The calculations covered 11 sheets that contain indium. They were done in CP2K 2026.2 with LDA. The table records the layer spacing, mean nearest-neighbour distance, energy above the bulk and band gap for each.

```
crystal        form  layer spacing (Å)  mean nearest-neighbour distance (Å)  energy above the bulk (J/m²)  band gap (eV)
ZnIn2S4    2 layers            12.1677                                2.414                         0.561            0.0
InGeSbTe4  2 layers            13.1923                                2.924                         0.334            0.0
InSbTe3    3 layers             9.7734                                2.958                         0.331            0.0
In3Te4     2 layers            13.2884                                2.911                         0.275            0.0
InSbSe3    2 layers             9.1244                                2.744                         0.266            0.4
InBiSe3    2 layers             9.2334                                2.745                         0.232            0.3
GaInS2     4 layers             7.7842                                2.413                         0.194            0.7
In2TeSe    3 layers             8.4028                                2.717                         0.172            0.5
InTe       3 layers             8.6670                                2.785                         0.170            0.7
GaInSe2    4 layers             8.1223                                2.538                         0.164            0.5
Ga5InTe6   2 layers             8.3650                                2.555                         0.158            0.8
```

Energy above the bulk and band gap tended to move in opposite directions. A higher energy above the bulk usually came with a smaller band gap. An exception appeared with GaInS2. Its energy above the bulk of 0.194 J/m² exceeded the 0.164 J/m² of GaInSe2. Its band gap of 0.7 eV was nonetheless larger than that of GaInSe2, which was 0.5 eV. The 3 crystals that contain gallium had a mean energy above the bulk of 0.172 J/m². The others averaged 0.293 J/m².